## Point defects in crystals that contain sulfur and their maximum atomic spin moment and maximum gap near the Fermi level

This covers 9 point defects in crystals that contain sulfur. For each one the table gives maximum atomic spin moment and maximum gap near the Fermi level, calculated with HISS in the unnamed code. Before these runs, the structures were relaxed with a different method, r2SCAN.

```
crystal     crystal structure                                      defect  max. spin moment of an atom (μB)  max. gap near the Fermi level (eV)
Cd4Te3S                  Pmm2                  Sb-doped, cell of 32 atoms                              0.37                               0.701
BeS               zinc blende                  Bi-doped, cell of 54 atoms                              0.20                               2.219
In5AgSe4S4              P-42m                   N-doped, cell of 28 atoms                              0.79                               1.422
CuSbS2                   Pnma                  Mn-doped, cell of 32 atoms                              4.41                               1.603
Ga2SeS2                I4_1md                  Hg-doped, cell of 30 atoms                              0.50                               2.764
Cu2ZnSnS4                 I-4                   W-doped, cell of 32 atoms                              1.25                               1.560
Ga2S3                      Cc                  Pb-doped, cell of 30 atoms                              0.27                               1.524
Ga2Ag2Te3S                 C2                  As-doped, cell of 32 atoms                              0.34                               0.842
Zn2Cd2SeS3                R3m  Cd vacancy (site 1 of 2), cell of 31 atoms                              0.39                               2.188
```

Mn-doped CuSbS2 has the largest maximum atomic spin moment, at 4.41 μB. Bi-doped BeS has the smallest, at 0.20 μB. In this set, maximum atomic spin moment and maximum gap near the Fermi level look unrelated.